# Crystals that contain tantalum: bulk modulus, Young's modulus, density and formation energy

In the following table, 9 crystals that contain tantalum are compared by their bulk modulus, Young's modulus, density and formation energy. These values come from calculations with PBE in the unnamed code.

```
crystal             bulk modulus (GPa)  Young's modulus (GPa)  density (g/cm³)  formation energy (eV/atom)
YTaPb2O6 (Amm2)                   66.7                  46.20            7.997                      -2.316
TaC (P6_3mc)                     222.6                 170.84           11.386                      -0.117
Zr3Ta2C5 (R-3m)                  261.8                 460.95            9.446                      -0.858
TiTaN2 (P-3m1)                   288.4                 484.95           10.219                      -1.173
ZrHf2Ta3N6 (P-62m)               291.0                 427.73           13.217                      -1.335
HfTa2C3 (Immm)                   295.0                 516.52           13.755                      -0.793
TaNbN2 (P-3m1)                   316.5                 478.80           11.486                      -0.953
TaIr3 (Cu3Au type)               324.9                 519.72           20.838                      -0.681
Ta2NbN3 (R32)                    329.7                 563.87           12.580                      -1.135
```

Ta2NbN3 has the highest bulk modulus in the table (329.7 GPa), while the lowest bulk modulus belongs to YTaPb2O6 (66.7 GPa). As a rough trend, the Young's modulus is higher for crystals whose bulk modulus is higher. ZrHf2Ta3N6 and Zr3Ta2C5 go against this tendency. ZrHf2Ta3N6 has the higher bulk modulus of the two (291.0 GPa against 261.8 GPa), but its Young's modulus (427.73 GPa) is lower than that of Zr3Ta2C5 (460.95 GPa). If the table is split, the 4 crystals that contain nitrogen give a mean bulk modulus of 306.4 GPa, and the remaining crystals give 234.2 GPa.